# Crystals that contain magnesium and their volume per atom and density

We have now calculated the volume per atom and density for 7 crystals that contain magnesium, using BLYP in VASP, and the results are collected in the table.

| crystal | structure | volume per atom (Å³) | density (g/cm³) |
|---|---|---|---|
| MgO2 | Pa-3 | 9.93 | 3.1 |
| Mg3Sb2 | P-3m1 | 27.94 | 3.8 |
| CsMg3 | Pmm2 | 42.08 | 2.0 |
| MgS | zinc blende | 23.67 | 2.0 |
| MgTe2 | P4/mmm | 32.72 | 4.7 |
| MgS | wurtzite | 23.69 | 2.0 |
| MgSi | P4/mmm | 18.54 | 2.3 |

As far as this table goes, the density and the volume per atom look unrelated. To get a density in g/cm³, take the mean atomic mass in u, divide it by the volume per atom in Å³, and multiply the result by 1.6605.